Here are 10 crystals that contain zinc with their density and elastic constant C44. The values come from MACE-MPA-0 calculations run in MACE.

```
crystal               density (g/cm³)  C44 (GPa)
ZnCo3NiCu3 (P-6m2)                8.8      45.42
Zn2HgO3 (P3m1)                    7.4      16.72
Zn2Hg2SeS3 (R3m)                  6.0      17.22
Zn3CdO4 (P-4m2)                   5.8      46.32
ZnHgC2O6 (R-3)                    5.7      14.66
Zn3CdTe2Se2 (P-4m2)               5.3      24.94
ScZn3InO6 (R3m)                   5.3      42.01
LiZnN (half-Heusler)              4.9      69.02
Ca4ZnO5 (I4/m)                    3.8      69.18
ZnCl2 (I-42d)                     2.5       6.60
```

The highest density here belongs to ZnCo3NiCu3, at 8.8 g/cm³. The lowest density belongs to ZnCl2, at 2.5 g/cm³. As far as this table goes, the elastic constant C44 doesn't follow the density in any consistent way. Compare Zn3CdO4 (density 5.8 g/cm³, elastic constant C44 46.32 GPa) with ZnHgC2O6 (density 5.7 g/cm³, elastic constant C44 14.66 GPa): close in the first, clearly apart in the second.